The following table covers 9 point defects in crystals that contain tungsten. It shows their calculated change in volume per atom, substitution energy and density of states near the Fermi level, obtained with rev-vdW-DF2 in VASP 6.6.1.

| crystal | crystal structure | defect | change in volume (%) | substitution energy (eV) | DOS within 0.4 eV of the Fermi level (states/eV per atom) |
|---|---|---|---|---|---|
| NbW3Se6S2 | P3m1 | Br-doped, cell of 36 atoms | -0.75 | 0.82 | 0.3 |
| TaWTe4 | P-6m2 | V-doped, cell of 24 atoms | -0.51 | 0.01 | 0.4 |
| NbReW2S8 | Pmm2 | Mo-doped, cell of 24 atoms | -0.15 | -0.23 | 0.4 |
| TaWSe2S2 | P3m1 | P-doped, cell of 24 atoms | -0.12 | 1.74 | 0.5 |
| NbW3SeS7 | P3m1 | I-doped, cell of 48 atoms | 1.01 | 0.11 | 0.2 |
| TaWSe4 | P-6m2 | I-doped, cell of 24 atoms | 1.89 | 0.03 | 0.3 |
| TaWTeSe3 | P3m1 | Sb-doped, cell of 24 atoms | 3.02 | 3.08 | 0.6 |
| TaWMo2Se8 | P-6m2 | Bi-doped, cell of 36 atoms | 3.06 | 4.18 | 0.3 |
| TaWTeS3 | P3m1 | Sb-doped, cell of 24 atoms | 3.15 | 4.22 | 0.3 |

On the whole, a higher substitution energy goes with a larger change in volume per atom in this table. A few crystals may not follow this. Not every pair fits. Compare Br-doped NbW3Se6S2 (substitution energy 0.82 eV, change in volume per atom -0.75 %) with Mo-doped NbReW2S8 (substitution energy -0.23 eV, change in volume per atom -0.15 %). The substitution energy is higher for Br-doped NbW3Se6S2, and yet the change in volume per atom is smaller. For the substitution energy, the two ends of the range are Sb-doped TaWTeS3 and Mo-doped NbReW2S8. Sb-doped TaWTeS3 sits at the top with 4.22 eV, and Mo-doped NbReW2S8 sits at the bottom with -0.23 eV. For the substitution energy, a mean of 0.23 eV holds for the 3 crystals that contain niobium, and a mean of 2.21 eV for the others.